### Sheets that contain sulfur, mean nearest-neighbour distance, band gap and interlayer binding energy

This page lists the mean nearest-neighbour distance, band gap and interlayer binding energy of 9 sheets that contain sulfur. I calculated all values with rev-vdW-DF2 in VASP.

| crystal | form | mean nearest-neighbour distance (Å) | band gap (eV) | binding energy of the two layers (J/m²) |
|---|---|---|---|---|
| NiSO | turned 180°, O over O | 2.05 | 0.0 | 0.64 |
| WTeS | parallel, S over W | 2.53 | 0.2 | 0.39 |
| WS2 | turned 180°, S over W | 2.42 | 1.4 | 0.36 |
| GeSb2S4 | turned 180°, S over a deeper S | 2.66 | 0.0 | 0.32 |
| MgSiS3 | turned 180°, S over S | 2.38 | 0.0 | 0.30 |
| NbS2 | turned 180°, S over S | 2.48 | 0.0 | 0.27 |
| GeSb2Te3S | parallel, Te over Te | 2.91 | 0.0 | 0.20 |
| Ge2Sb2S5 | turned 180°, S over S | 2.69 | 0.6 | 0.18 |
| Bi2S3 | parallel, S over S | 2.79 | 1.0 | 0.16 |

Of all entries, GeSb2Te3S has the largest mean nearest-neighbour distance, at 2.91 Å, and NiSO has the smallest, at 2.05 Å. On the whole, interlayer binding energy falls as mean nearest-neighbour distance rises in this table, with some exceptions. One exception is WTeS: its mean nearest-neighbour distance is larger than that of MgSiS3 (2.53 Å against 2.38 Å), yet its interlayer binding energy is higher (0.39 J/m² against 0.30 J/m²).